Gap between filled and empty levels and maximum atomic spin moment of point defects in crystals that contain oxygen

The values in the following table, the gap between filled and empty levels and maximum atomic spin moment of 14 point defects in crystals that contain oxygen, were obtained from r2SCAN calculations in GPAW. Before these calculations, the structures were relaxed with PBE, which is not the method used for the values themselves.

| crystal | crystal structure | defect | gap between filled and empty levels (eV) | max. spin moment of an atom (μB) |
|---|---|---|---|---|
| LaYO3 | Cm | H interstitial, cell of 31 atoms | 0.444 | 0.05 |
| MgGa4CdO8 | F-43m | Cd-on-Ga antisite, cell of 28 atoms | 0.000 | 0.11 |
| HfSi2SnO8 | I-4m2 | 25% B | 0.302 | 0.15 |
| Y2O3 | R-3c | H interstitial, cell of 31 atoms | 2.026 | 0.19 |
| ScNbPb2O6 | Amm2 | 16.7% N | 0.123 | 0.29 |
| CeO2 | fluorite | 25% N | 0.000 | 0.29 |
| MgZnCdO3 | Cmc2_1 | 16.7% N | 0.000 | 0.29 |
| ZrHfTi2O8 | Cmm2 | Ti vacancy (site 1 of 2), cell of 23 atoms | 0.000 | 0.40 |
| Si2GeSnO8 | Cmmm | Si vacancy, cell of 23 atoms | 0.000 | 0.42 |
| CdSnO3 | R-3 | Sn vacancy, cell of 29 atoms | 0.038 | 0.52 |
| MgZn7O8 | Pm | 14.3% Cu | 0.000 | 0.63 |
| HfTiO4 | Pmn2_1 | Hf vacancy, cell of 23 atoms | 1.187 | 0.65 |
| V2O5 | Pnma | V vacancy (5-fold site), cell of 27 atoms | 0.487 | 0.78 |
| NiCO3 | R-3c | Ni vacancy, cell of 29 atoms | 0.000 | 1.76 |

Sorting the crystals by maximum atomic spin moment leaves their gap between filled and empty levels without any recognisable pattern. Of the crystals in the table, the Ni vacancy in NiCO3 has the largest maximum atomic spin moment, at 1.76 μB, while the H interstitial in LaYO3 has the smallest, at 0.05 μB.